We calculated the mean nearest-neighbour distance and surface energy of 16 films that contain tin with PET-MAD-S 1.6, using UPET 0.3.1. The results are summarized in the table.

| crystal | crystal structure | film | mean nearest-neighbour distance (Å) | surface energy (J/m²) |
|---|---|---|---|---|
| CdSnPbTe3(11-20) | P3m1 | 8.8 Å | 2.9172 | 0.169 |
| SnO2(001) | rutile | 8.1 Å | 2.0002 | 2.196 |
| SnPb2Se2S(11-20) | P3m1 | 6.5 Å | 2.6865 | 0.470 |
| SnS2(001) | Fd-3m | 7.9 Å | 2.5168 | 0.413 |
| CuAuSn2(11-20) | P-3m1 | 8.5 Å | 2.6515 | 0.854 |
| Si3GeSnC3(11-20) | P3m1 | 8.3 Å | 1.9458 | 1.036 |
| InAuSn(11-20) | R-3m | 9.3 Å | 2.8202 | 0.595 |
| AuSn4(100) | Ccce | 9.8 Å | 2.7782 | 0.496 |
| CuAgSnSe3(010) | Cm | 6.2 Å | 2.4399 | 0.370 |
| Mg6SiSn2(001) | Immm | 7.0 Å | 2.7943 | 0.777 |
| HfSn2(0001) | P6_222 | 5.1 Å | 2.9043 | 1.217 |
| LuAuSn(110) | half-Heusler | 4.6 Å | 2.7837 | 1.262 |
| YSn3(111) | Cu3Au type | 5.4 Å | 3.1203 | 0.559 |
| CdSnTeSe(11-20) | R3m | 6.5 Å | 2.7318 | 0.177 |
| SnF2(001) | P2_12_12_1 | 16.3 Å | 2.0739 | 0.153 |
| GaSnTe2(110) | P4/mmm | 12.2 Å | 2.9022 | 0.190 |

The surface energy ranges from 0.153 J/m² for SnF2(001) to 2.196 J/m² for SnO2(001). Across these entries, the mean nearest-neighbour distance and the surface energy vary without an evident pattern between them.

For CdSnPbTe3(11-20) and HfSn2(0001), the mean nearest-neighbour distance is almost the same (2.9172 Å against 2.9043 Å), whereas the surface energy differs clearly (0.169 J/m² against 1.217 J/m²). Of the crystals listed, 3 contain tellurium. Their mean surface energy is 0.179 J/m², compared with 0.800 J/m² for the others.